Films with (11-20) faces, with calculated work function and density of states near the Fermi level

Calculated data: work function and density of states near the Fermi level of 7 films with (11-20) faces. Method: r2SCAN. Program: VASP. Geometries were not relaxed here. They were taken from a relaxation with PBEsol.

| crystal | crystal structure | film | work function (eV) | DOS within 0.2 eV of the Fermi level (states/eV per atom) |
|---|---|---|---|---|
| Ce2NiSi3(11-20) | P-6m2 | 6.0 Å | 3.682 | 1.3 |
| Re(11-20) | hcp | 4.1 Å | 4.441 | 1.0 |
| SrGaCu2(11-20) | R-3m | 8.4 Å | 3.617 | 0.6 |
| PtSn(11-20) | NiAs type | 8.2 Å | 4.667 | 0.6 |
| Sc3Zr2B10(11-20) | – | 8 Å, Zr at the surface | 3.856 | 0.4 |
| BaSi2(11-20) | P6/mmm | 12.3 Å | 3.015 | 0.3 |
| GaSbP6(11-20) | R3m | 14.5 Å | 4.975 | 0.2 |

The density of states near the Fermi level of Ce2NiSi3(11-20) is 1.3 states/eV per atom, the highest here. The density of states near the Fermi level of GaSbP6(11-20) is 0.2 states/eV per atom, the lowest here. The work function does not follow the density of states near the Fermi level in any clear way in these data.